Calculated distance to the site's neighbours and substitution energy of point defects in crystals that contain zirconium

The table below lists the distance to the site's neighbours and substitution energy of 12 point defects in crystals that contain zirconium. All values were calculated with PBEsol in Quantum ESPRESSO.

\begin{tabular}{lrrrr}
\hline
crystal & crystal structure & defect & mean distance to neighbours (Å) & substitution energy (eV) \\
\hline
ZrHfSi2O8 & I-4m2 & Al-doped, cell of 36 atoms & 1.73 & 2.98 \\
ZrO2 & P2\_1/c & H-doped, cell of 24 atoms & 2.13 & 5.43 \\
ZrTiTaN3 & P3m1 & V-doped, cell of 24 atoms & 2.15 & -0.02 \\
ZrTiN & Pmn2\_1 & O-doped, cell of 24 atoms & 2.18 & -1.49 \\
Zr3NbC4 & R-3m & Ta-doped, cell of 32 atoms & 2.26 & 0.38 \\
ZrHfO4 & P-4m2 & Y-doped, cell of 24 atoms & 2.27 & 2.23 \\
ZrHfTiN3 & Imm2 & S-doped, cell of 30 atoms & 2.43 & 2.25 \\
Zr2HfCN2 & P-3m1 & S-doped, cell of 24 atoms & 2.45 & 0.11 \\
ZrC & rock salt & P-doped, cell of 32 atoms & 2.46 & -0.03 \\
ZrHf5N6 & P2/m & As-doped, cell of 24 atoms & 2.48 & 5.22 \\
ZrTiSeC & R3m & Te-doped, cell of 28 atoms & 2.79 & 1.61 \\
Zr2Rh & I4/mcm & Au-doped, cell of 24 atoms & 2.83 & 0.38 \\
\hline
\end{tabular}

- The distance to the site's neighbours is largest for Au-doped Zr2Rh (2.83 Å) and smallest for Al-doped ZrHfSi2O8 (1.73 Å).
- No clear trend links the substitution energy to the distance to the site's neighbours in this table.
- If the table is split into the 3 crystals that contain oxygen and the others, the mean distance to the site's neighbours is 2.04 Å for the first group and 2.45 Å for the second.

We consider neutral defects only, and their energies are for atoms exchanged with the pure elements.